For this entry we calculated the band gaps of 9 crystals of space group R3m, using LDA as implemented in FLEUR MaX-R8.1. Keep in mind that the geometries were taken from a PBE+D3(BJ) relaxation done beforehand. No calculation is needed for the mean atomic mass: it follows from the chemical formula.

| crystal | band gap (eV) | mean atomic mass (u) |
|---|---|---|
| GaSbTe3 | 0.0 | 114.86 |
| LaAgTeSe | 1.5 | 113.34 |
| InBi3Se3S3 | 0.3 | 107.49 |
| WMoSe2S2 | 0.5 | 83.64 |
| Mo2TeSeS2 | 0.4 | 77.10 |
| NbS2 | 0.0 | 52.34 |
| CaMgPBr | 1.8 | 43.82 |
| InBPN | 0.0 | 42.65 |
| ZnGeN2 | 0.0 | 41.51 |

In this table, the band gap and the mean atomic mass show no clear relation to each other.